For 6 crystals of space group P-4m2 that contain arsenic, the table gives longitudinal speed of sound, transverse speed of sound and lattice parameter a as calculated with LDA in GPAW.

| crystal | longitudinal speed of sound (km/s) | transverse speed of sound (km/s) | a (Å) |
|---|---|---|---|
| Al2AsP | 6.7 | 3.8 | 3.9175 |
| Ga2AsP | 5.6 | 3.2 | 3.9154 |
| GaAlAs2 | 5.4 | 3.1 | 3.9866 |
| Al2SbAs | 5.2 | 2.9 | 4.1490 |
| GaInAs2 | 4.5 | 2.5 | 4.1120 |
| In2AsP | 4.5 | 2.4 | 4.1853 |

A larger lattice parameter a tends to go with a lower transverse speed of sound. Al2AsP and Ga2AsP run against this: Al2AsP has the larger lattice parameter a (3.9175 Å against 3.9154 Å), yet its transverse speed of sound is higher (3.8 km/s against 3.2 km/s).

The lattice parameter a ranges from 3.9154 Å for Ga2AsP to 4.1853 Å for In2AsP. In the series Al2AsP 3.9175 Å, Ga2AsP 3.9154 Å, In2AsP 4.1853 Å, one element moves down its group, but the lattice parameter a does not change in one direction throughout.